**Crystals of space group Imm2 compared by transverse speed of sound, Young's modulus and volume per atom**

Here are 13 crystals of space group Imm2, each with its transverse speed of sound, Young's modulus and volume per atom. None of these numbers is measured. They come from SevenNet-0 calculations that I ran in SevenNet 0.13.0.

```
crystal     transverse speed of sound (km/s)  Young's modulus (GPa)  volume per atom (Å³)
ZrTi2NbO8                               3.99                    201                  11.8
TaNbP2                                  2.86                    189                  16.1
YScGaN3                                 3.42                    176                  12.2
NaLaSn2O6                               2.94                    142                  13.3
Mg2Zn2CdO5                              2.81                    100                  13.2
Zn4Cd3O7                                2.21                     80                  14.2
Al2In3P5                                2.80                     78                  23.9
In3As2P                                 1.95                     51                  28.3
Si4Ge3Sn3                               2.03                     50                  25.3
SnPb2Te2Se                              1.54                     44                  33.3
Ga2InSb3                                1.61                     37                  32.2
ZnCd2TeSe2                              1.57                     36                  29.8
ScAu7Pt                                 0.86                     36                  17.9
```

As a rule of thumb, the volume per atom and the transverse speed of sound pull in opposite directions here: where the volume per atom is larger, the transverse speed of sound tends to be lower. In3As2P and ScAu7Pt break the pattern. With 28.3 Å³, In3As2P has the larger volume per atom (against 17.9 Å³ for ScAu7Pt), while its transverse speed of sound of 1.95 km/s is higher than the 0.86 km/s of ScAu7Pt. Averaging the volume per atom gives 13.1 Å³ for the 4 crystals that contain oxygen and 24.3 Å³ for all the others.